The following table gathers calculated change in volume per atom and distance to the site's neighbours for 18 point defects in crystals that contain zirconium. The calculations were performed in SevenNet 0.13.0 at the SevenNet-0 level.

\begin{tabular}{lrrrr}
\hline
crystal & crystal structure & defect & change in volume (\%) & mean distance to neighbours (Å) \\
\hline
ZrTiO4 & Pmc2\_1 & S-doped, cell of 24 atoms & -3.05 & 2.472 \\
Zr3GeO8 & I-42m & Nb-doped, cell of 24 atoms & -1.25 & 2.189 \\
Zr3N4 & Fd-3m & 4.17\% Al & -1.06 & 2.000 \\
ZrHfV4 & F-43m & Nb-doped, cell of 24 atoms & -0.96 & 3.041 \\
ZrO2 & P4\_2/nmc & 25\% Ta & -0.88 & 1.941 \\
Zr2Hf3N5 & R-3m & Sc-doped, cell of 30 atoms & -0.62 & 2.280 \\
Zr2CS & P6\_3/mmc & N-doped, cell of 32 atoms & -0.26 & 2.328 \\
Zr5Pb3 & P6\_3/mcm & 5\% Hf & -0.21 & 3.026 \\
ZrTi2N3 & I4/mmm & Mo-doped, cell of 30 atoms & 0.15 & 2.243 \\
Zr3NbN4 & I4/mmm & 12.5\% O & 0.18 & 2.368 \\
Zr3Hf2N5 & C2/m & 6.67\% C & 0.48 & 2.286 \\
MgZrTiO5 & Amm2 & 5\% N & 0.56 & 2.068 \\
K2ZrWO6 & P4/mmm & 16.7\% N & 0.60 & 2.044 \\
Zr3Cu4Si2 & P-62m & Al-doped, cell of 27 atoms & 0.79 & 2.508 \\
Zr3Hf2O10 & I4/mmm & 10\% N & 1.18 & 2.256 \\
Zr2HfTiO8 & I-4 & Fe-doped, cell of 48 atoms & 1.65 & 1.911 \\
Ba2ZrHfO6 & P4/mmm & As-doped, cell of 30 atoms & 5.40 & 2.565 \\
ZrHfTi2Si4 & Pm & 25\% In & 8.48 & 2.843 \\
\hline
\end{tabular}

- No crystal in the table exceeds ZrHfTi2Si4 with 25% In in change in volume per atom (8.48 %), and none falls below S-doped ZrTiO4 (−3.05 %).
- One looks in vain here for a systematic link between the distance to the site's neighbours and the change in volume per atom.
- The 7 crystals that contain hafnium have a mean change in volume per atom of 2.23 %, the remainder one of −0.40 %.